## Distance to the site's neighbours, density of states near the Fermi level and change in volume per atom of point defects in crystals that contain platinum

We calculated the distance to the site's neighbours, density of states near the Fermi level and change in volume per atom of 14 point defects in crystals that contain platinum with PBEsol, using GPAW. The results are shown in the table below.

```
crystal      crystal structure                                         defect  mean distance to neighbours (Å)  DOS within 0.4 eV of the Fermi level (states/eV per atom)  change in volume (%)
Pt2Ir2Si3Ge                 Pm                                       8.33% As                            2.621                                                       0.18                  0.70
PdPtSi2                 P2_1/m  25% Al, −2% biaxial strain in the (100) plane                            2.597                                                       0.22                  0.50
Ga3Pt2                   P-3m1                                       5.56% Sn                            2.906                                                       0.22                  1.40
BaPtSi3                   I4mm                     La-doped, cell of 25 atoms                            3.315                                                       0.32                 −1.48
SrPtGe3                   I4mm                                       11.1% Ca                            3.385                                                       0.32                 −0.32
Al6CuPt2                 P-3m1                                       4.17% Ge                            2.792                                                       0.33                  0.06
Al8CuPt3                  Cmmm                     Sn-doped, cell of 24 atoms                            2.617                                                       0.37                  1.88
Pt3Ge2                    Cmcm                                         25% Bi                            2.765                                                       0.37                  6.87
Ga2Pt             antifluorite                     Zn-doped, cell of 24 atoms                            2.593                                                       0.42                 −0.22
TiAl3CuPt                 Amm2                                         25% Zn                            2.751                                                       0.48                  0.70
Ti3PtSi4                    Pm                                         25% Al                            2.649                                                       0.57                  2.32
Zr2ZnPt                   P4mm                                         25% Al                            2.802                                                       0.60                  0.73
PtIrMo6                   Pm-3                     Au-doped, cell of 32 atoms                            2.792                                                       1.01                  0.47
PtRu2                      R32                     Au-doped, cell of 24 atoms                            2.753                                                       1.16                  1.38
```

In this table, the change in volume per atom and the density of states near the Fermi level do not seem to be related in any clear way. Ga3Pt2 with 5.56% Sn and Au-doped PtRu2 have nearly the same change in volume per atom, 1.40 % and 1.38 %, but their density of states near the Fermi level differs clearly: 0.22 states/eV per atom against 1.16 states/eV per atom. The crystal with the highest density of states near the Fermi level is Au-doped PtRu2 (1.16 states/eV per atom), and the one with the lowest density of states near the Fermi level is Pt2Ir2Si3Ge with 8.33% As (0.18 states/eV per atom).